Listed here are 12 point defects in crystals that contain gold together with their outward shift of the neighbours and maximum shift of a host atom, each calculated with SevenNet-0 in SevenNet.

```json
[
  {"crystal": "AuSb2", "crystal structure": "Pa-3", "defect": "Au vacancy, cell of 23 atoms", "mean outward shift of neighbours (Å)": -0.35, "max. shift of a host atom (Å)": 0.43},
  {"crystal": "CaAl8Au4Si", "crystal structure": "P4mm", "defect": "Au vacancy (site 1 of 4), cell of 27 atoms", "mean outward shift of neighbours (Å)": -0.18, "max. shift of a host atom (Å)": 0.18},
  {"crystal": "LaAuGe", "crystal structure": "P6_3mc", "defect": "Ge vacancy, cell of 23 atoms", "mean outward shift of neighbours (Å)": -0.16, "max. shift of a host atom (Å)": 0.16},
  {"crystal": "Na2AuSn", "crystal structure": "F-43m", "defect": "Au-on-Na antisite (next to 4 Na and 4 Sn), cell of 32 atoms", "mean outward shift of neighbours (Å)": -0.14, "max. shift of a host atom (Å)": 0.27},
  {"crystal": "RbAuSe", "crystal structure": "Cmcm", "defect": "Rb vacancy, +1.6% biaxial strain in the (100) plane, cell of 23 atoms", "mean outward shift of neighbours (Å)": -0.04, "max. shift of a host atom (Å)": 0.42},
  {"crystal": "In4Au", "crystal structure": "I4/mmm", "defect": "In vacancy (12-fold site), cell of 24 atoms", "mean outward shift of neighbours (Å)": -0.02, "max. shift of a host atom (Å)": 0.56},
  {"crystal": "ZnAu", "crystal structure": "CsCl type", "defect": "Zn-on-Au antisite, cell of 32 atoms", "mean outward shift of neighbours (Å)": 0.03, "max. shift of a host atom (Å)": 0.08},
  {"crystal": "Au2O", "crystal structure": "Pn-3m", "defect": "Au vacancy, cell of 23 atoms", "mean outward shift of neighbours (Å)": 0.04, "max. shift of a host atom (Å)": 0.06},
  {"crystal": "YAuO2", "crystal structure": "P6_3/mmc", "defect": "Y-on-Au antisite, −1.5% biaxial strain in the (0001) plane, cell of 32 atoms", "mean outward shift of neighbours (Å)": 0.07, "max. shift of a host atom (Å)": 0.14},
  {"crystal": "Li2AlAuAs2", "crystal structure": "R3m", "defect": "Au-on-Al antisite, cell of 24 atoms", "mean outward shift of neighbours (Å)": 0.08, "max. shift of a host atom (Å)": 0.24},
  {"crystal": "AuPdSn8", "crystal structure": "C222", "defect": "Sn vacancy (site 2 of 2), cell of 29 atoms", "mean outward shift of neighbours (Å)": 0.12, "max. shift of a host atom (Å)": 0.28},
  {"crystal": "Mn2NiAuSb2", "crystal structure": "R3m", "defect": "Au-on-Ni antisite, cell of 24 atoms", "mean outward shift of neighbours (Å)": 0.16, "max. shift of a host atom (Å)": 0.72}
]
```

The maximum shift of a host atom ranges from 0.06 Å for the Au vacancy in Au2O to 0.72 Å for the Au-on-Ni antisite in Mn2NiAuSb2. The table does not suggest any clear connection between the maximum shift of a host atom and the outward shift of the neighbours.